### Mean nearest-neighbour distance and band gap across crystals of space group I-4

VASP calculations with PBEsol gave the mean nearest-neighbour distance and band gap of the 8 crystals of space group I-4 set out in the table. The mean atomic mass given in the table is simply taken from the formula of each crystal.

<table>
<tr><th>crystal</th><th>mean nearest-neighbour distance (Å)</th><th>mean atomic mass (u)</th><th>band gap (eV)</th></tr>
<tr><td>MgCdPb2Sb4</td><td>2.83</td><td>129.8</td><td>0.000</td></tr>
<tr><td>ZnCu2PbSe4</td><td>2.43</td><td>89.4</td><td>0.000</td></tr>
<tr><td>LaHf2TaO8</td><td>2.01</td><td>67.1</td><td>3.873</td></tr>
<tr><td>ZrHf2TiS8</td><td>2.41</td><td>62.7</td><td>0.643</td></tr>
<tr><td>TlAsO4</td><td>1.79</td><td>57.2</td><td>1.668</td></tr>
<tr><td>ZnAlCdAgS4</td><td>2.33</td><td>55.1</td><td>1.503</td></tr>
<tr><td>Zn2AlPN4</td><td>1.78</td><td>30.6</td><td>2.970</td></tr>
<tr><td>Mg4ZrGeO8</td><td>1.88</td><td>27.8</td><td>3.133</td></tr>
</table>

Averaged over the 3 crystals that contain oxygen, the band gap is 2.891 eV. For the remainder the average is 1.023 eV. Band gap and mean nearest-neighbour distance broadly run against each other here: a larger band gap usually comes with a smaller mean nearest-neighbour distance. LaHf2TaO8 goes against this: its band gap is larger than that of TlAsO4 (3.873 eV against 1.668 eV), yet its mean nearest-neighbour distance is larger (2.01 Å against 1.79 Å).